I ran LDA calculations in FLEUR for 12 crystals of four elements, and the table gives the resulting maximum atomic spin moments. The structures were not relaxed in these runs, as that had already been done with PBEsol. I took the mean atomic mass directly from the formula, as it did not come out of the calculations.

```
crystal              mean atomic mass (u)  max. spin moment of an atom (μB)
FeCo2Ni2W3 (Cmm2)                  105.33                               1.5
MnFeCo3Ni3 (P-4m2)                  57.96                               2.4
TiFe2Co2Ni7 (P-4m2)                 57.36                               2.7
Sr2RuSnO6 (P4/mcc)                  49.10                               0.5
TiNbCrN3 (P3m1)                     39.13                               1.9
Li2CoGeO4 (P2/m)                    26.18                               2.5
FeCoNiW (Cmme)                      89.33                               1.3
HfTiCrN3 (Imm2)                     53.40                               1.9
Fe4CoNiPt2 (Pmmm)                   91.40                               2.6
HfCrCN (R3m)                        64.13                               1.7
TiCrCN (Cm)                         31.47                               1.3
Fe2Co2Ni7Cu (P-4m2)                 58.66                               2.6
```

I could not see any clear link between the maximum atomic spin moment and the mean atomic mass in these results. TiFe2Co2Ni7 had the largest maximum atomic spin moment in the table (2.7 μB), and Sr2RuSnO6 had the smallest maximum atomic spin moment (0.5 μB).